The following values of minimum direct gap and ionisation energy were calculated for 12 films with (11-20) faces that contain sulfur with r2SCAN, using the unnamed code. The crystal structures had been relaxed beforehand with PBEsol.

```
crystal	crystal structure	film	minimum direct gap (eV)	ionisation energy (eV)
Mg2Zn3S5(11-20)	R3m	3.9 Å	3.629	6.60
MgZn2CdS4(11-20)	P3m1	7.8 Å	2.979	6.40
AlAgS2(11-20)	P3m1	12.2 Å	1.966	6.02
Cd4As2S(11-20)	P3m1	8.9 Å	1.166	5.28
ZnS(11-20)	P6_3mc	5.7 Å	3.238	6.40
Hg5Te2Se2S(11-20)	R3m	8.8 Å	0.866	5.33
MgCdSeS(11-20)	P3m1	4.2 Å	3.265	6.60
Zn4CdS5(11-20)	R3m	3.8 Å	3.030	6.29
Zn4Se3S(11-20)	R3m	9.8 Å	2.500	6.01
ZnHgSeS(11-20)	R3m	4.1 Å	2.057	5.90
Zn2CdHgS4(11-20)	P3m1	7.9 Å	2.185	6.19
Pb3TeSeS(11-20)	P3m1	6.5 Å	0.984	4.62
```

Of the crystals listed, Mg2Zn3S5(11-20) has the largest minimum direct gap (3.629 eV) and Hg5Te2Se2S(11-20) the smallest minimum direct gap (0.866 eV). The minimum direct gap is mostly larger where the ionisation energy is higher, though not in every case.

The tendency does not hold for MgZn2CdS4(11-20) and Zn4CdS5(11-20). Although MgZn2CdS4(11-20) has the higher ionisation energy, 6.40 eV compared with 6.29 eV, its minimum direct gap of 2.979 eV is smaller than the 3.030 eV of Zn4CdS5(11-20). Crystals that contain magnesium, 3 in number, average a minimum direct gap of 3.291 eV. The rest average 1.999 eV.